# Results for crystals of space group Pm-3m (longitudinal speed of sound, Debye temperature and mean nearest-neighbour distance)

Here are 9 crystals of space group Pm-3m. For each I give the longitudinal speed of sound, Debye temperature and mean nearest-neighbour distance as I calculated them at the PBE level with VASP.

| crystal | longitudinal speed of sound (km/s) | elastic Debye temperature (K) | mean nearest-neighbour distance (Å) |
|---|---|---|---|
| Ba3CaBr8 | 2.914 | 128.24 | 3.23 |
| Ba4Se3S | 3.752 | 215.80 | 3.30 |
| Ba4Se3O | 3.777 | 222.25 | 3.24 |
| Ge4Te3S | 4.324 | 301.10 | 2.95 |
| Cd4SeS3 | 4.327 | 277.13 | 2.78 |
| Sc3TlC | 5.787 | 447.89 | 2.47 |
| LiNi3H4 | 6.357 | 606.30 | 1.85 |
| YGa3N4 | 6.822 | 577.66 | 2.26 |
| Y4PN3 | 6.941 | 546.20 | 2.57 |

There is a loose tendency for crystals with a higher Debye temperature to have a smaller mean nearest-neighbour distance. Compare Ba4Se3S with Ba3CaBr8. The Debye temperature of Ba4Se3S is 215.80 K, that of Ba3CaBr8 128.24 K, but the mean nearest-neighbour distance of Ba4Se3S, 3.30 Å, is larger than that of Ba3CaBr8, 3.23 Å. The spread in mean nearest-neighbour distance is set by Ba4Se3S, at 3.30 Å, and LiNi3H4, at 1.85 Å.